Computed minimum direct gap and ionisation energy for films that contain oxygen

For 9 films that contain oxygen, the minimum direct gap and ionisation energy were calculated with PBE+U using SIESTA 5.4.2. The results are tabulated below. The crystal structures had been relaxed with PBE before these calculations.

```
crystal,crystal structure,film,minimum direct gap (eV),ionisation energy (eV)
TiGe2O6(001),C2,17.6 Å,3.87,8.019
MgTiO3(100),C2/m,12.7 Å,3.80,7.319
ZrTiO4(100),Pmn2_1,3.9 Å,4.26,7.266
HfTiO4(100),P2_1,4.9 Å,2.90,7.258
TiZnO3(010),Pna2_1,7.6 Å,3.22,6.982
SrTiO3(100),I4/mcm,11.1 Å,2.85,5.905
Sr2HfTiO6(100),I4/m,11.3 Å,3.21,5.816
NaCuO2(100),C2/m,8.6 Å,0.99,5.723
Mg2Ti3O8(100),C2/m,14.6 Å,3.05,5.679
```

The minimum direct gap was largest for ZrTiO4(100) (4.26 eV) and smallest for NaCuO2(100) (0.99 eV). The table showed a tendency for the ionisation energy to be higher in crystals whose minimum direct gap was larger. Against this tendency, the ionisation energy of Sr2HfTiO6(100) (5.816 eV) was lower than that of HfTiO4(100) (7.258 eV), even though Sr2HfTiO6(100) had the larger minimum direct gap (3.21 eV against 2.90 eV). Mg2Ti3O8(100) and SrTiO3(100) also went against the trend. Mg2Ti3O8(100) had the larger minimum direct gap of the two (3.05 eV against 2.85 eV), but its ionisation energy was lower, at 5.679 eV against 5.905 eV for SrTiO3(100).